For 6 crystals of space group C2/m, the table gives the formation energy and Debye temperature as calculated with PET-MAD-S 1.6 in UPET 0.3.1.

| crystal | formation energy (eV/atom) | elastic Debye temperature (K) |
|---|---|---|
| TiNbN2 | −1.5863 | 680.1 |
| Zr5NbN6 | −1.8331 | 574.9 |
| AlGaTe3 | −0.3893 | 214.8 |
| Zr4W3N7 | −1.0411 | 341.5 |
| ZrTa4C5 | −0.8064 | 501.7 |
| HfGeN2 | −0.9055 | 424.3 |

In the table, the highest Debye temperature belongs to TiNbN2 (680.1 K) and the lowest Debye temperature to AlGaTe3 (214.8 K). A higher Debye temperature mostly goes with a lower formation energy. The tendency does not hold for ZrTa4C5 and Zr4W3N7: the Debye temperature of ZrTa4C5 is higher (501.7 K against 341.5 K), but its formation energy, −0.8064 eV/atom, is higher than that of Zr4W3N7, −1.0411 eV/atom.